The table lists work function and maximum atomic spin moment for 9 films with (001) faces, all calculated with PBEsol in Quantum ESPRESSO.

```
crystal        crystal structure                     film  work function (eV)  max. spin moment of an atom (μB)
SrCaCuO4(001)                  –  12 Å, Ca at the surface                 4.5                             0.021
Fe3RuSi4(001)                  –   9 Å, Ru at the surface                 4.5                             0.602
Ni2Pt(001)                     –  10 Å, Pt at the surface                 5.6                             0.720
AlCo(001)                  P2_13                    9.1 Å                 4.6                             0.936
Co(001)                        –  14 Å, Co at the surface                 4.8                             1.880
Co2Ni3(001)                 Immm                    6.1 Å                 4.4                             1.945
CoRh(001)                   C2/m                   12.9 Å                 4.8                             1.988
MnFe2(001)                  Fmmm                    5.9 Å                 5.1                             2.218
FeF2(001)                 rutile                    4.2 Å                 4.1                             3.434
```

In this set, work function and maximum atomic spin moment appeared unrelated. Of the crystals listed, FeF2(001) had the largest maximum atomic spin moment, 3.434 μB, and SrCaCuO4(001) the smallest maximum atomic spin moment, 0.021 μB.